### Computed Poisson's ratio, shear modulus and formation energy of crystals that contain indium

Calculations with PET-OMAD-S+D3(BJ) in UPET give the Poisson's ratio, shear modulus and formation energy of 11 crystals that contain indium. The table collects the results.

<table>
<tr><th>crystal</th><th>structure</th><th>Poisson's ratio</th><th>shear modulus (GPa)</th><th>formation energy (eV/atom)</th></tr>
<tr><td>LiInCd2Se4</td><td>I-42m</td><td>0.363</td><td>13.42</td><td>-0.64</td></tr>
<tr><td>GaIn2Sb2As</td><td>Imm2</td><td>0.315</td><td>21.85</td><td>-0.04</td></tr>
<tr><td>Al2GaIn3Sb6</td><td>Cm</td><td>0.295</td><td>23.56</td><td>0.00</td></tr>
<tr><td>In6SbAs2P3</td><td>P31m</td><td>0.323</td><td>24.45</td><td>-0.09</td></tr>
<tr><td>Al2In5As6N</td><td>Imm2</td><td>0.317</td><td>29.24</td><td>-0.11</td></tr>
<tr><td>Ga4In4As3P5</td><td>Amm2</td><td>0.295</td><td>33.48</td><td>-0.22</td></tr>
<tr><td>ScAl4InN6</td><td>Cm</td><td>0.302</td><td>81.67</td><td>-1.31</td></tr>
<tr><td>Y2Al2In3N7</td><td>R3m</td><td>0.276</td><td>101.19</td><td>-0.83</td></tr>
<tr><td>Y3Sc2InN6</td><td>P-3m1</td><td>0.234</td><td>119.00</td><td>-1.71</td></tr>
<tr><td>YSc4InN6</td><td>Cm</td><td>0.215</td><td>136.49</td><td>-1.77</td></tr>
<tr><td>Sc2Al3InN6</td><td>P-3m1</td><td>0.224</td><td>155.52</td><td>-1.40</td></tr>
</table>

Crystals with a higher shear modulus tend to have a lower Poisson's ratio. The rule is not strict. Not every pair follows this. In6SbAs2P3 has a shear modulus of 24.45 GPa, and GaIn2Sb2As one of 21.85 GPa. The Poisson's ratio of In6SbAs2P3 is higher, however, at 0.323 compared with 0.315. At the top of the range lies Sc2Al3InN6, with a shear modulus of 155.52 GPa. At the bottom lies LiInCd2Se4, with 13.42 GPa.